The maximum shift of a host atom and defect formation energy given below were computed for 12 point defects in crystals that contain gallium at the PET-OMat-S level, with UPET used for all runs.

```
crystal,crystal structure,defect,max. shift of a host atom (Å),defect formation energy (eV)
Ga2AsP,R3m,"Ga-on-P antisite, cell of 28 atoms",0.08,2.145
GaInAsN,R3m,"As-on-Ga antisite, cell of 28 atoms",0.09,1.660
Ga4PN3,P3m1,"N vacancy (site 2 of 3), cell of 31 atoms",0.11,2.953
Al5GaSb6,P3m1,"Li interstitial, cell of 37 atoms",0.14,-0.214
GaIn2Sb2As,Pmn2_1,"Sb-on-As antisite, cell of 24 atoms",0.16,0.309
Al2GaInN4,P-42m,"Al-on-In antisite, cell of 32 atoms",0.20,-3.219
AlGaIn2N4,Cm,"Al-on-In antisite (site 1 of 2), cell of 32 atoms",0.21,-2.712
AlGa,Pm,"Ga vacancy (next to 9 Al and 3 Ga), cell of 31 atoms",0.22,0.433
GaIn3P4,P-43m,"Ga vacancy, cell of 31 atoms",0.22,4.307
AlGaO3,R32,"Al vacancy, cell of 39 atoms",0.23,11.575
GaBN2,P3m1,"B-on-Ga antisite, cell of 36 atoms",0.23,-1.734
AlGaSbP,Pmm2,"Sb vacancy, cell of 31 atoms",0.68,1.894
```

The smallest maximum shift of a host atom is obtained for the Ga-on-P antisite in Ga2AsP (0.08 Å) and the largest maximum shift of a host atom for the Sb vacancy in AlGaSbP (0.68 Å). No clear relation between defect formation energy and maximum shift of a host atom is seen in this table. Averaged over the 3 crystals that contain antimony, the maximum shift of a host atom comes to 0.33 Å, while the other crystals give a mean of 0.18 Å. All defects are taken as neutral, with energies given relative to the pure elements as the source and sink of atoms.